The following table gives calculated values for the formation energy, volume per atom and net spin moment per atom of 21 crystals that contain manganese. The calculations were carried out in VASP 6.6.1 with PBE.

| crystal | formation energy (eV/atom) | volume per atom (Å³) | net moment per atom (μB) |
|---|---|---|---|
| LaMnP (P6_3/mmc) | −0.759 | 20.74 | 0.99 |
| Mn3Ag2Ge3 (Pn-3m) | 0.281 | 16.03 | 0.37 |
| Mn3Co5 (Im-3m) | 0.003 | 11.60 | 2.13 |
| Lu6Mn15Fe8 (Fm-3m) | −0.061 | 14.02 | 0.05 |
| MnAl12Fe (Amm2) | −0.183 | 15.20 | 0.00 |
| Mn6Ni16Ge7 (Fm-3m) | −0.213 | 12.52 | 0.80 |
| MnZn4Be8 (I4/mmm) | 0.129 | 10.56 | 0.19 |
| MnInCu2 (Heusler) | 0.067 | 14.95 | 0.94 |
| Mn2WP12 (C2/c) | −0.353 | 14.54 | 0.00 |
| Ta3Mn2Co5B5 (Pmmn) | −0.458 | 10.20 | 0.23 |
| SrMn5As3 (Cmcm) | −0.312 | 16.08 | 0.00 |
| ScMn6GaGe5 (P-6m2) | −0.295 | 14.18 | 0.86 |
| VMnGaCo (P-43m) | −0.297 | 11.89 | 0.03 |
| Mn5Pd5B2 (I-4) | −0.107 | 12.92 | 0.00 |
| Lu5Mn2C7 (Cmmm) | −0.348 | 12.84 | 0.00 |
| Mn2Pt3Si2 (Pbam) | −0.464 | 15.16 | 1.14 |
| MgMnB (P6_222) | −0.024 | 12.00 | 0.65 |
| HfMnPb (P-62c) | 0.193 | 19.58 | 0.71 |
| Ca7Mn4Ga13 (Pm) | −0.259 | 21.43 | 0.29 |
| Mn5Ni8Sn3 (R-3m) | −0.115 | 13.47 | 1.31 |
| Rb2Mn3GeAs4 (C222) | −0.290 | 24.80 | 0.50 |

If we compare formation energy and net spin moment per atom, no consistent pattern emerges in this set.